Table of outward shift of the neighbours, maximum shift of a host atom and defect formation energy for carbon vacancies in crystals that contain carbon

The table lists the outward shift of the neighbours, maximum shift of a host atom and defect formation energy of 16 carbon vacancies in crystals that contain carbon, as calculated with MACE-MPA-0 in MACE 0.3.16.

```json
[
  {"crystal": "TiC", "crystal structure": "zinc blende", "defect": "C vacancy, cell of 31 atoms", "mean outward shift of neighbours (Å)": 0.14, "max. shift of a host atom (Å)": 0.14, "defect formation energy (eV)": 0.148},
  {"crystal": "Si3SnPbC3", "crystal structure": "–", "defect": "C vacancy (site 1 of 3), sheet, cell of 31 atoms", "mean outward shift of neighbours (Å)": 0.16, "max. shift of a host atom (Å)": 0.57, "defect formation energy (eV)": 2.993},
  {"crystal": "C", "crystal structure": "diamond", "defect": "C vacancy, cell of 53 atoms", "mean outward shift of neighbours (Å)": 0.16, "max. shift of a host atom (Å)": 0.16, "defect formation energy (eV)": 4.510},
  {"crystal": "TaSiC2", "crystal structure": "P3m1", "defect": "C vacancy (site 2 of 6), cell of 35 atoms", "mean outward shift of neighbours (Å)": -0.13, "max. shift of a host atom (Å)": 0.13, "defect formation energy (eV)": 0.675},
  {"crystal": "TiSiC2", "crystal structure": "R3m", "defect": "C vacancy (next to 1 Si and 3 Ti), cell of 27 atoms", "mean outward shift of neighbours (Å)": 0.03, "max. shift of a host atom (Å)": 0.28, "defect formation energy (eV)": 0.559},
  {"crystal": "Na2PdC2", "crystal structure": "P-3m1", "defect": "C vacancy, cell of 29 atoms", "mean outward shift of neighbours (Å)": -0.93, "max. shift of a host atom (Å)": 1.04, "defect formation energy (eV)": 2.636},
  {"crystal": "Hf3WC4", "crystal structure": "R-3m", "defect": "C vacancy (next to 6 Hf), cell of 31 atoms", "mean outward shift of neighbours (Å)": 0.08, "max. shift of a host atom (Å)": 0.09, "defect formation energy (eV)": 1.341},
  {"crystal": "NbGaC2", "crystal structure": "P6_3mc", "defect": "C vacancy (next to 3 Ga and 1 Nb), cell of 31 atoms", "mean outward shift of neighbours (Å)": 0.14, "max. shift of a host atom (Å)": 0.25, "defect formation energy (eV)": -0.781},
  {"crystal": "Ti3NbC4", "crystal structure": "R-3m", "defect": "C vacancy (next to 6 Ti), cell of 31 atoms", "mean outward shift of neighbours (Å)": 0.10, "max. shift of a host atom (Å)": 0.11, "defect formation energy (eV)": 0.678},
  {"crystal": "MoSi3C4", "crystal structure": "P3m1", "defect": "C vacancy (site 3 of 4), cell of 31 atoms", "mean outward shift of neighbours (Å)": -0.21, "max. shift of a host atom (Å)": 0.23, "defect formation energy (eV)": 0.870},
  {"crystal": "Hf4TaC5", "crystal structure": "I4/m", "defect": "C vacancy (next to 4 Hf and 2 Ta), cell of 29 atoms", "mean outward shift of neighbours (Å)": 0.10, "max. shift of a host atom (Å)": 0.17, "defect formation energy (eV)": 1.265},
  {"crystal": "TaNbC2", "crystal structure": "R-3m", "defect": "C vacancy, cell of 27 atoms", "mean outward shift of neighbours (Å)": 0.08, "max. shift of a host atom (Å)": 0.10, "defect formation energy (eV)": 0.079},
  {"crystal": "Si4GeC3", "crystal structure": "P-43m", "defect": "C vacancy, cell of 31 atoms", "mean outward shift of neighbours (Å)": 0.03, "max. shift of a host atom (Å)": 0.35, "defect formation energy (eV)": 0.047},
  {"crystal": "TiSi4C5", "crystal structure": "R3m", "defect": "C vacancy (site 3 of 5), cell of 39 atoms", "mean outward shift of neighbours (Å)": -0.02, "max. shift of a host atom (Å)": 0.22, "defect formation energy (eV)": 1.780},
  {"crystal": "TaNb2C3", "crystal structure": "P2/m", "defect": "C vacancy (site 3 of 4), cell of 23 atoms", "mean outward shift of neighbours (Å)": 0.05, "max. shift of a host atom (Å)": 0.05, "defect formation energy (eV)": 0.262},
  {"crystal": "HgSnCO", "crystal structure": "R3m", "defect": "C vacancy, cell of 63 atoms", "mean outward shift of neighbours (Å)": -0.08, "max. shift of a host atom (Å)": 0.27, "defect formation energy (eV)": -1.286}
]
```

For the C vacancy in Na2PdC2, a maximum shift of a host atom of 1.04 Å is calculated, which is the largest in the table. The smallest maximum shift of a host atom is that of the C vacancy in TaNb2C3, 0.05 Å. Between maximum shift of a host atom and outward shift of the neighbours, no clear connection can be made out for these crystals.

Defect energies are for neutral defects, with atoms exchanged with the pure elements.